### Crystals of space group P-31m that contain carbon: density and lattice parameter a

The table below gives the density and lattice parameter a of 7 crystals of space group P-31m that contain carbon, calculated with LDA in VASP. The mean atomic mass follows from the formula of each crystal and was not calculated.

\begin{tabular}{lrrr}
\hline
crystal & density (g/cm³) & mean atomic mass (u) & a (Å) \\
\hline
V6CN2 & 6.27 & 38 & 4.86 \\
Nb2C & 8.09 & 66 & 5.36 \\
Nb6CN2 & 8.24 & 66 & 5.31 \\
Mo2C & 9.33 & 68 & 5.17 \\
Ta2C & 15.42 & 125 & 5.35 \\
Ta6CN2 & 15.87 & 125 & 5.27 \\
W2C & 17.19 & 127 & 5.19 \\
\hline
\end{tabular}

For this set of crystals, lattice parameter a and mean atomic mass appear to be unrelated. A similar lattice parameter a does not mean a similar mean atomic mass. For Nb2C the values are 5.36 Å and 66 u, for Ta2C they are 5.35 Å and 125 u.